### Computed shear modulus, density and Debye temperature across crystals of space group Fm-3m

I run MACE-MPA-0 calculations in MACE 0.3.16 for 12 crystals of space group Fm-3m, and the table shows the resulting shear modulus, density and Debye temperature.

\begin{tabular}{lrrr}
\hline
crystal & shear modulus (GPa) & density (g/cm³) & elastic Debye temperature (K) \\
\hline
Cr6Cu2CN & 97 & 7.078 & 553.9 \\
Co8CN & 106 & 8.199 & 552.0 \\
Ni7Ru & 97 & 9.338 & 477.2 \\
Cs2TaNbO6 & 106 & 7.309 & 517.1 \\
Co21Pt2B6 & 93 & 9.614 & 479.5 \\
FeRuPb2O6 & 56 & 8.717 & 362.0 \\
Li6FeCl8 & 18 & 2.276 & 347.1 \\
Sr6SnPbO2 & 35 & 5.291 & 278.3 \\
K2PtH6 & 9 & 3.437 & 222.2 \\
AcLa7 & 17 & 6.569 & 155.3 \\
Ba2BiAsO6 & 58 & 7.210 & 383.1 \\
Ba2InOsO6 & 65 & 7.712 & 396.0 \\
\hline
\end{tabular}

On the whole, the shear modulus rises with the Debye temperature: where the Debye temperature is higher, the shear modulus tends to be higher too. Compare Cr6Cu2CN with Cs2TaNbO6. The Debye temperature is 553.9 K for Cr6Cu2CN and 517.1 K for Cs2TaNbO6. The shear modulus is 97 GPa and 106 GPa. So Cr6Cu2CN has the higher Debye temperature and yet the lower shear modulus.